Densities of states near the Fermi level of crystals that contain platinum

For 13 crystals that contain platinum, we calculated the densities of states near the Fermi level with PBEsol, using SIESTA 5.4.2. The results are collected in the table below. The geometries used here come from an earlier relaxation with r2SCAN. No calculation was needed for the mean atomic mass, which is given by the formula.

```
crystal             mean atomic mass (u)  DOS within 0.2 eV of the Fermi level (states/eV per atom)
ZnPtTeSe (P4/mmm)                    117                                                       0.32
NbPtMo2 (P4_2/mmc)                   120                                                       1.22
Fe2CoNi3Pt2 (Pmmm)                    92                                                       0.66
PtTe (NiAs type)                     161                                                       0.56
Pd5PtC2 (C2)                          94                                                       0.46
YGaPt (P-62m)                        118                                                       0.68
TaPtMo2 (P4_2/mmc)                   142                                                       1.15
BaPtSi3 (I4mm)                        83                                                       0.34
Cu3Pt (Cu3Au type)                    96                                                       0.45
PtGe2 (Pnnm)                         113                                                       0.37
Cu5Pt (P2/m)                          85                                                       0.30
PtRu (WC type)                       148                                                       1.38
InPtRuSb (Cm)                        133                                                       0.47
```

Of all entries, PtRu has the highest density of states near the Fermi level (1.38 states/eV per atom), while Cu5Pt has the lowest (0.30 states/eV per atom). In most cases, the crystal with the higher density of states near the Fermi level also has the higher mean atomic mass. Against the tendency, the mean atomic mass of NbPtMo2 is lower than that of PtTe (120 u against 161 u), even though NbPtMo2 has the higher density of states near the Fermi level (1.22 states/eV per atom against 0.56 states/eV per atom).